**Calculated elastic constant C44, maximum zone-centre phonon frequency without LO shift and Poisson's ratio for crystals of three elements**

For 12 crystals of three elements the calculated elastic constant C44, maximum zone-centre phonon frequency without LO shift and Poisson's ratio are given below. The calculations used MACE-MPA-0 and were run in MACE.

```
crystal   structure  C44 (GPa)  max. phonon at Γ, no LO shift (cm⁻¹)  Poisson's ratio
CoCuRu         I4mm        109                                 204.1             0.30
VMoSe2        P-3m1        132                                 215.5             0.27
CoNi2Pt        P4mm        129                                 234.0             0.30
Mg6ZnSe7       R-3m         36                                 329.4             0.25
ZrSiS        P4/nmm        109                                 330.3             0.20
In2CO        P4/mmm         77                                 399.6             0.32
AuPO2          R-3m         21                                 526.1             0.38
InBP2           R3m         24                                 595.4             0.36
LuGa3O6          R3         65                                 630.6             0.33
Cd2As2O7      Fd-3m         91                                 682.6             0.29
Mg2GeO4       P-3m1         57                                 735.0             0.28
FePb2H6       Fm-3m          2                                1642.4             0.45
```

In most pairs of crystals, the one with the higher elastic constant C44 has the lower maximum zone-centre phonon frequency without LO shift. Cd2As2O7 and Mg6ZnSe7 go against this tendency. Cd2As2O7 has the higher elastic constant C44 (91 GPa against 36 GPa), yet its maximum zone-centre phonon frequency without LO shift is higher (682.6 cm⁻¹ against 329.4 cm⁻¹). The highest maximum zone-centre phonon frequency without LO shift in the table belongs to FePb2H6 (1642.4 cm⁻¹), the lowest to CoCuRu (204.1 cm⁻¹).